On the substitution energy, distance to the site's neighbours and change in volume per atom of point defects in crystals that contain boron

The table below lists the substitution energy, distance to the site's neighbours and change in volume per atom of 17 point defects in crystals that contain boron, as calculated with MACE-MPA-0 in MACE.

| crystal | crystal structure | defect | substitution energy (eV) | mean distance to neighbours (Å) | change in volume (%) |
|---|---|---|---|---|---|
| BN | zinc blende | Al-doped, cell of 54 atoms | 2.468 | 1.755 | 2.4 |
| CsBe2BO3F2 | R32 | Ge-doped, cell of 36 atoms | 4.507 | 1.823 | 1.7 |
| YSc3B8 | P6/mmm | S-doped, cell of 24 atoms | 1.496 | 1.989 | 3.5 |
| InB2N3 | P3m1 | Zn-doped, cell of 48 atoms | -1.590 | 2.041 | -1.8 |
| KNa2BN2 | I4/mmm | Zn-doped, cell of 30 atoms | 1.108 | 2.151 | -2.4 |
| Ru3OsB8 | Amm2 | Mn-doped, cell of 36 atoms | 0.126 | 2.166 | -0.9 |
| GaBP2 | P-4m2 | Fe-doped, cell of 32 atoms | 0.108 | 2.196 | -2.9 |
| YB2C2 | P4/mbm | Cl-doped, cell of 30 atoms | 4.822 | 2.225 | 5.5 |
| FeNiB2 | Amm2 | Al-doped, cell of 24 atoms | 0.382 | 2.246 | 1.0 |
| Fe3Ni20B6 | Fm-3m | Zn-doped, cell of 29 atoms | 0.610 | 2.268 | 0.9 |
| AlB2Sb2As | P3m1 | Se-doped, cell of 24 atoms | 0.193 | 2.298 | -1.4 |
| Fe2B | I4/mcm | Al-doped, cell of 24 atoms | 1.924 | 2.298 | 4.7 |
| TiB2 | P6/mmm | V-doped, cell of 24 atoms | 0.911 | 2.355 | -1.2 |
| Fe6Ge2B | P-62m | Si-doped, cell of 27 atoms | -0.795 | 2.410 | -1.2 |
| TaB2 | P6/mmm | Ti-doped, cell of 24 atoms | -1.540 | 2.419 | -0.6 |
| Al3Ga4BAs4N4 | P3m1 | Sb-doped, cell of 32 atoms | 1.619 | 2.557 | 1.7 |
| CeB6 | Pm-3m | Nd-doped, cell of 28 atoms | 0.345 | 3.041 | 0.9 |

The table showed a tendency for the change in volume per atom to be larger in crystals where the substitution energy was higher. Compared with Ti-doped TaB2, Zn-doped KNa2BN2 had a higher substitution energy, 1.108 eV against -1.540 eV, and yet a smaller change in volume per atom, -2.4 % against -0.6 %, contrary to the tendency. Only neutral defects were considered, and the reference for exchanged atoms was the pure elements.